The table below lists the Debye temperature and isotopically pure lattice thermal conductivity at 300 K of 10 crystals of three elements, as calculated with PBEsol in the unnamed plane-wave code.

| crystal | structure | elastic Debye temperature (K) | lattice thermal conductivity at 300 K, single isotopes (W/(m K)) |
|---|---|---|---|
| Al2PN | Pmn2_1 | 582 | 28.65 |
| Al5InP6 | C222 | 466 | 26.25 |
| MgIn2O4 | spinel | 452 | 22.56 |
| Al5As3P2 | R3m | 429 | 41.98 |
| AuSi2P3 | Imm2 | 376 | 8.03 |
| Ga7Sb3As4 | R3m | 285 | 15.76 |
| In5As4P | Imm2 | 247 | 20.61 |
| MgZn4Te5 | I-4m2 | 212 | 11.45 |
| Cd2HgS3 | P3m1 | 197 | 3.09 |
| Hg5Te4Se | R3m | 137 | 1.38 |

A general tendency may be observed here: the higher the isotopically pure lattice thermal conductivity at 300 K, the higher, as a rule, the Debye temperature. The tendency does not hold in every case. Compare Al5As3P2 and Al5InP6: the former has the higher isotopically pure lattice thermal conductivity at 300 K (41.98 W/(m K) against 26.25 W/(m K)), but its Debye temperature is lower (429 K against 466 K). Among these crystals, Al2PN has the highest Debye temperature and Hg5Te4Se the lowest.